Calculations with PBE+D3(BJ), performed in VASP 6.6.1, provide the band gap, ionisation energy and electron affinity of the 8 films that contain barium gathered in the following table. Structural relaxation had been carried out beforehand with PBEsol, and these structures were used without change.

```
crystal        crystal structure    film  band gap (eV)  ionisation energy (eV)  electron affinity (eV)
Ba2CuO3(010)                Immm   8.2 Å           0.65                    3.05                     2.4
BaZnAsF(100)              P4/nmm   6.3 Å           0.65                    3.45                     2.8
Ba2Sn(010)                  Pnma  11.1 Å           0.21                    2.44                     2.2
BaSrPI(11-20)                R3m   9.2 Å           1.28                    3.24                     2.0
BaCl2(010)                  Pnma   9.3 Å           5.08                    6.68                     1.6
BaIF(100)                 P4/nmm   9.2 Å           3.71                    5.19                     1.5
BaGa2As2(010)             P2_1/c  19.7 Å           0.90                    3.51                     2.6
Ba2PbO4(001)              I4/mmm  13.3 Å           1.58                    3.99                     2.4
```

A larger band gap generally goes along with a higher ionisation energy in this set. Among the departures from this tendency is BaSrPI(11-20). Its band gap of 1.28 eV exceeds the 0.65 eV of BaZnAsF(100), whereas its ionisation energy (3.24 eV) is lower than the 3.45 eV found for BaZnAsF(100). At one end of the range stands BaCl2(010), with an ionisation energy of 6.68 eV, and at the other Ba2Sn(010), with 2.44 eV.